## Calculated band gaps for crystals of space group Pm

What follows are calculated band gaps for 10 crystals of space group Pm. I did the calculations in VASP at the PBE+D3(BJ) level. All structures had been relaxed with PBEsol first, and I used them as they were. The column with the mean atomic mass is taken from the formula, not from the calculations.

```
crystal,band gap (eV),mean atomic mass (u)
In3B5As8,0.0,62
AlBSbAs,0.0,59
Al3B5As8,0.0,46
SiGe4SnN8,1.9,39
Al2GaInN4,1.6,37
Ge2SiN4,2.9,33
Si3Ge3N8,3.3,30
Al2B2P3N,0.0,23
KCuH2O2,0.6,23
Al2B2PN3,0.0,19
```

If I take only the 3 crystals that contain germanium, the band gap averages 2.7 eV. The others average 0.3 eV. In this table, mean atomic mass does not follow band gap in any consistent direction.